# Crystals of two elements: calculated volume per atom and elastic constant C12

We calculate the volume per atom and elastic constant C12 of 12 crystals of two elements with LAK in VASP 6.6.1, and the table below gives the results. The mean atomic mass does not come from the calculations: it follows from the formula.

```
crystal             volume per atom (Å³)  mean atomic mass (u)  C12 (GPa)
TiO2 (fluorite)                    9.441                 26.62         91
ZnO (rock salt)                   10.112                 40.69        151
FeSi (P2_13)                      10.913                 41.97        139
ScN (rock salt)                   11.621                 29.48        117
AlNi (CsCl type)                  12.104                 42.84        147
ZrN (rock salt)                   12.394                 52.62        113
WO3 (ReO3 type)                   13.894                 57.96         57
InN (zinc blende)                 16.188                 64.41        108
Mg3Pd (Cu3Au type)                18.613                 44.83         56
LiMg (CsCl type)                  20.026                 15.62         22
Mg3As2 (P-3m1)                    21.387                 44.55         50
Mg3Sb2 (P-3m1)                    26.858                 63.29         37
```

LiMg gives the lowest elastic constant C12 we find in this table, 22 GPa, while ZnO gives the highest elastic constant C12, 151 GPa. Sorting the rows by volume per atom shows that the elastic constant C12 mostly drops along the way, so a larger volume per atom tends to mean a lower elastic constant C12. AlNi and TiO2 go against this tendency. The volume per atom of AlNi is larger (12.104 Å³ against 9.441 Å³), yet its elastic constant C12 is higher (147 GPa against 91 GPa). For the remaining crystals the mean elastic constant C12 is 115 GPa, while for the 4 that contain magnesium it is 41 GPa.